For 10 crystals that contain germanium, the table gives the shear modulus and volume per atom that PET-OMat-S calculations in UPET yield. The mean atomic mass in the table follows from the formula rather than from the calculations.

\begin{tabular}{lrrr}
\hline
crystal & mean atomic mass (u) & shear modulus (GPa) & volume per atom (Å³) \\
\hline
ZrHf5Ni3Pt3Ge6 (Pmm2) & 121.2 & 67.75 & 18.2 \\
GePbC2 (P6\_3mc) & 76.0 & 82.59 & 15.5 \\
GeSn (zinc blende) & 95.7 & 27.20 & 30.0 \\
TiTaSi2Ge2 (F222) & 71.7 & 99.20 & 15.4 \\
Si2GeC3 (I-4m2) & 27.5 & 165.94 & 11.0 \\
PdPt3SiGe3 (Pm) & 117.2 & 48.03 & 16.4 \\
Al2PdGe2 (P-3m1) & 61.1 & 6.26 & 18.4 \\
Li2Ga2SiGe (P-4m2) & 42.3 & 40.94 & 17.4 \\
Hf2CoCuGe2 (R3m) & 104.1 & 73.35 & 17.0 \\
Si3Ge8SnPb2 (Cm) & 85.6 & 31.16 & 26.1 \\
\hline
\end{tabular}

- As a rule, the shear modulus is lower where the volume per atom is larger.
- The tendency does not hold for ZrHf5Ni3Pt3Ge6 and PdPt3SiGe3. Although ZrHf5Ni3Pt3Ge6 has a larger volume per atom (18.2 Å³ against 16.4 Å³), its shear modulus is higher than that of PdPt3SiGe3 (67.75 GPa against 48.03 GPa).
- Of all entries, Si2GeC3 has the highest shear modulus, at 165.94 GPa, and Al2PdGe2 the lowest shear modulus, at 6.26 GPa.